Films with (100) faces, calculated minimum direct gap and surface energy

In the table, 8 films with (100) faces are given with their minimum direct gap and surface energy, which were obtained from PBE calculations in GPAW.

| crystal | crystal structure | film | minimum direct gap (eV) | surface energy (J/m²) |
|---|---|---|---|---|
| CsPbBr3(100) | I4/mcm | 12.5 Å | 2.281 | 0.108 |
| In2Se3(100) | Imm2 | 8.3 Å | 1.560 | 0.275 |
| YTeF(100) | P4/nmm | 8.1 Å | 1.358 | 0.296 |
| BaLi2Si(100) | Pmmn | 4.7 Å | 0.528 | 0.478 |
| Ga2BAs3(100) | Imm2 | 7.6 Å | 0.585 | 0.539 |
| HfGeO4(100) | Cmmm | 6.5 Å | 1.558 | 0.652 |
| TiO2(100) | rutile | 7.0 Å | 2.076 | 0.726 |
| GeO2(100) | rutile | 4.5 Å | 2.593 | 0.777 |

Among the listed crystals, the surface energy is highest for GeO2(100), at 0.777 J/m², and lowest for CsPbBr3(100), at 0.108 J/m². No clear relation between minimum direct gap and surface energy is seen in this table. The 3 crystals that contain oxygen have a mean surface energy of 0.718 J/m², the others one of 0.339 J/m².